**Computed outward shift of the neighbours, gap between filled and empty levels, defect formation energy and maximum shift of a host atom for point defects in crystals that contain germanium**

The table lists the outward shift of the neighbours, gap between filled and empty levels, defect formation energy and maximum shift of a host atom of 6 point defects in crystals that contain germanium, calculated with PBE in VASP.

```
crystal  crystal structure                                             defect  mean outward shift of neighbours (Å)  gap between filled and empty levels (eV)  defect formation energy (eV)  max. shift of a host atom (Å)
Si3Ge                   R3         Ge vacancy (site 2 of 3), cell of 23 atoms                                 -0.16                                      0.00                          3.38                            0.4
Si2GeN4                R3m          N vacancy (site 1 of 4), cell of 27 atoms                                 -0.03                                      0.00                          2.71                            0.2
Ge                P6_3/mmc         Ge vacancy (site 1 of 2), cell of 31 atoms                                 -0.26                                      0.00                          2.15                            0.4
GeSn3O8               Immm          O vacancy (site 1 of 3), cell of 23 atoms                                 -0.02                                      0.86                          3.73                            0.6
Si3GeO8               Cmmm  Ge-on-Si antisite (site 1 of 2), cell of 24 atoms                                  0.07                                      3.42                          3.24                            0.1
GeSnO4                Cmmm                Sn-on-Ge antisite, cell of 24 atoms                                  0.11                                      0.97                          0.00                            0.1
```

Taken as a group, the 3 crystals that contain oxygen averaged 1.75 eV in gap between filled and empty levels, the remaining ones 0.00 eV. A larger outward shift of the neighbours tended to go with a larger gap between filled and empty levels. A counterexample was the Sn-on-Ge antisite in GeSnO4 compared with the Ge-on-Si antisite in Si3GeO8. Its outward shift of the neighbours of 0.11 Å exceeded the 0.07 Å of the Ge-on-Si antisite in Si3GeO8, but its gap between filled and empty levels of 0.97 eV was smaller than the 3.42 eV of the Ge-on-Si antisite in Si3GeO8.

Defect energies were for neutral defects, with atoms exchanged with the pure elements.